## Computed maximum atomic spin moment and lattice parameter a for crystals of the CdI2 type

Here we summarize vdW-DF-cx calculations in SIESTA of the maximum atomic spin moment and lattice parameter a for 7 crystals of the CdI2 type.

\begin{tabular}{lrr}
\hline
crystal & max. spin moment of an atom (μB) & a (Å) \\
\hline
FeI2 & 3.474 & 3.97 \\
NiI2 & 1.198 & 3.93 \\
CoI2 & 0.980 & 3.88 \\
NiCl2 & 1.424 & 3.43 \\
CoCl2 & 2.474 & 3.39 \\
Co2Ag & 1.655 & 2.63 \\
Co2Rh & 1.692 & 2.58 \\
\hline
\end{tabular}

Knowing the maximum atomic spin moment of a crystal here tells you little about its lattice parameter a. The lattice parameter a is largest for FeI2, with 3.97 Å, and smallest for Co2Rh, with 2.58 Å.